# Table of crystals of space group P4/nmm with density and volume per atom

This table holds density and volume per atom of 11 crystals of space group P4/nmm. None of it is measured. I calculated everything with PBEsol in GPAW 26.7.0. The mean atomic mass is not a calculated result. It follows from the formula.

| crystal | density (g/cm³) | mean atomic mass (u) | volume per atom (Å³) |
|---|---|---|---|
| LiLaBi2 | 8.566 | 140.95 | 27.3 |
| BaGa2CdPd | 7.335 | 99.12 | 22.4 |
| TiGeSb | 7.327 | 80.75 | 18.3 |
| ZrAgSiAs | 7.237 | 75.53 | 17.3 |
| Cu2Si | 6.801 | 51.73 | 12.6 |
| KCdBi | 6.091 | 120.16 | 32.8 |
| ZrNF | 5.794 | 41.41 | 11.9 |
| NaAgTe | 5.793 | 86.15 | 24.7 |
| KMnBi | 5.723 | 101.01 | 29.3 |
| BaMgBiCl | 4.777 | 101.52 | 35.3 |
| SrHBr | 4.479 | 56.18 | 20.8 |

Where the volume per atom is larger, the mean atomic mass is mostly higher as well. Compare BaMgBiCl and LiLaBi2. The volume per atom of BaMgBiCl is larger (35.3 Å³ against 27.3 Å³), but its mean atomic mass, 101.52 u, is lower than that of LiLaBi2, 140.95 u. Mean volume per atom: 31.2 Å³ for the 4 crystals that contain bismuth, 18.3 Å³ for the rest.